# Minimum direct gaps of crystals that contain fluorine

Calculated with r2SCAN+rVV10 in VASP 6.6.1: minimum direct gaps of 12 crystals that contain fluorine. The crystal structures were relaxed beforehand with PBE+D3(BJ). The mean atomic mass is not a calculated result. It follows from the formula.

| crystal | minimum direct gap (eV) | mean atomic mass (u) |
|---|---|---|
| AlH4NF4 (I4/mcm) | 7.27 | 12.10 |
| AsF5 (I4/m) | 4.46 | 28.32 |
| SnF4 (P2/c) | 4.11 | 38.94 |
| Ca2SnPbF8 (P4mm) | 3.72 | 46.50 |
| TiF4 (I4/mmm) | 3.47 | 24.77 |
| CdF2 (rutile) | 3.44 | 50.14 |
| SbOF (P2_1/c) | 3.33 | 52.25 |
| TaSbF8 (Cmmm) | 2.72 | 45.47 |
| PbF4 (I4/mmm) | 2.65 | 56.64 |
| BiF5 (I4/m) | 2.63 | 50.66 |
| Rb4SrSe2F2 (P4/mmm) | 1.46 | 69.49 |
| GaAuF4 (Cmmm) | 0.69 | 57.11 |

AlH4NF4 has the largest minimum direct gap in the table, 7.27 eV. GaAuF4 has the smallest, 0.69 eV. As a rule, where the mean atomic mass is higher, the minimum direct gap is smaller.

Against the trend, SnF4 has a higher mean atomic mass than TiF4, 38.94 u against 24.77 u, and a minimum direct gap that is larger, 4.11 eV against 3.47 eV. Likewise, CdF2 does not follow the rule when set against TaSbF8. Its mean atomic mass is higher (50.14 u against 45.47 u), but its minimum direct gap is larger (3.44 eV against 2.72 eV).